### Table of density and volume per atom for crystals that contain sulfur

This entry collects density and volume per atom for 16 crystals that contain sulfur. The values come from PET-OMAD-S calculations carried out in UPET 0.3.1. The mean atomic mass is not a calculated result but follows directly from the formula.

```
crystal	structure	mean atomic mass (u)	density (g/cm³)	volume per atom (Å³)
YSnSbS4	I-4m2	65.37	4.51	24.05
Sn2Pb2TeSeS2	P4/mmm	115.31	6.96	27.51
CdPb3Te2S2	R-3m	131.67	7.86	27.82
Cd4Te3S	Cm	108.06	5.66	31.68
Zr3HfSi4Se2S2	I4mm	65.55	6.33	17.18
InTlS2	I4/mcm	95.83	6.42	24.78
Hf3TiS4	Fmm2	88.95	9.15	16.14
Cd5Se2S3	Cm	81.62	5.21	26.03
Mg2Zn3S5	R3m	40.51	3.28	20.49
ZrHf3S8	I-42m	73.60	6.10	20.02
Zn2SeS	F-43m	60.45	4.84	20.75
MgZn3Se2S2	P3m1	55.31	4.25	21.59
InTlS2	P6_3/mmc	95.83	6.82	23.32
CdPbS2O6	Pm	47.97	5.92	13.45
Ga2GeS4	I-4m2	48.62	4.37	18.48
CuCSN	R3m	30.41	3.04	16.59
```

Of the crystals listed, Cd4Te3S has the largest volume per atom (31.68 Å³) and CdPbS2O6 the smallest (13.45 Å³). On the whole, the volume per atom tends to be larger where the mean atomic mass is higher. The tendency does not hold for Hf3TiS4 and MgZn3Se2S2. Although Hf3TiS4 has a higher mean atomic mass (88.95 u, against 55.31 u for MgZn3Se2S2), its volume per atom of 16.14 Å³ is smaller than the 21.59 Å³ of MgZn3Se2S2. The 3 crystals that contain tellurium have a mean volume per atom of 29.00 Å³. For the remainder the mean is 20.22 Å³.